**Calculated volume per atom and minimum direct gap of crystals that contain mercury**

The table below lists the volume per atom and minimum direct gap of 7 crystals that contain mercury, as calculated with PW91 in GPAW. It should be stated that the mean atomic mass follows from the formula alone and is not a calculated quantity.

```
crystal    structure  volume per atom (Å³)  mean atomic mass (u)  minimum direct gap (eV)
ZnHgSiSe4        I-4                 26.85                 87.13                    1.304
HgF2        fluorite                 14.90                 79.53                    1.083
Mg3HgSeS3       P3m1                 24.84                 56.08                    0.839
ZnHgSiTe4        I-4                 33.21                114.92                    1.091
ZnHgSiS4         I-4                 23.37                 60.33                    1.979
Al2HgS4       spinel                 20.10                 54.68                    1.357
MgHgSe2         P3m1                 28.76                 95.71                    0.311
```

Of the crystals in the table, ZnHgSiTe4 has the largest volume per atom, at 33.21 Å³, and HgF2 the smallest, at 14.90 Å³. Where the mean atomic mass is higher, the volume per atom is usually larger too. The comparison of HgF2 with Mg3HgSeS3 runs against this tendency. Although the mean atomic mass of HgF2 is higher, at 79.53 u compared with 56.08 u, its volume per atom of 14.90 Å³ is smaller than the 24.84 Å³ of Mg3HgSeS3. For the series ZnHgSiS4 23.37 Å³, ZnHgSiSe4 26.85 Å³, ZnHgSiTe4 33.21 Å³, which changes one element down a group, the volume per atom grows at each step without interruption. Averaged over the 3 crystals that contain zinc, the volume per atom is 27.81 Å³. For the remaining crystals the mean is 22.15 Å³.